Minimum direct gap, electron affinity and ionisation energy of films that contain oxygen: calculated values

For 13 films that contain oxygen, the minimum direct gap, electron affinity and ionisation energy were calculated with PBE+D3, using VASP 6.6.1, and are listed below. The crystal structures were relaxed beforehand with PBE.

```
crystal,crystal structure,film,minimum direct gap (eV),electron affinity (eV),ionisation energy (eV)
SiCO4(110),C222_1,13.5 Å,3.1,5.5,8.66
GeSnO4(001),P2_1/c,7.7 Å,1.2,6.0,7.21
Ga2O3(11-20),R-3,5.1 Å,2.2,5.1,7.18
SiO2(100),P4_12_12,10.2 Å,2.2,5.0,7.15
SiGeN2O(010),Cm,6.0 Å,1.8,4.8,6.54
Mg2SnO4(100),Pbam,10.4 Å,1.8,4.8,6.53
ZnO(10-10),wurtzite,14.2 Å,0.8,5.0,5.82
Cd2SnO4(010),Pbam,5.1 Å,0.9,4.7,5.62
MgZnO2(11-20),R3m,9.8 Å,1.9,3.7,5.53
MgSiO3(10-11),R-3,8.0 Å,3.1,2.4,5.48
Mg2ZnCdO4(010),Amm2,12.0 Å,1.1,4.4,5.45
LaAgO2(11-20),R-3m,3.8 Å,2.9,2.0,4.75
KNa2AuO2(001),Pnnm,7.9 Å,1.2,1.8,2.98
```

Of all entries, GeSnO4(001) has the largest electron affinity (6.0 eV) and KNa2AuO2(001) the smallest electron affinity (1.8 eV). As a tendency, the crystals with the larger electron affinities also have the higher ionisation energies. ZnO(10-10) and SiGeN2O(010) depart from this tendency. The electron affinity of ZnO(10-10) is larger (5.0 eV against 4.8 eV), but its ionisation energy is lower (5.82 eV against 6.54 eV). A mean electron affinity of 5.2 eV is found for the 3 crystals that contain tin, compared with 4.0 eV for the rest.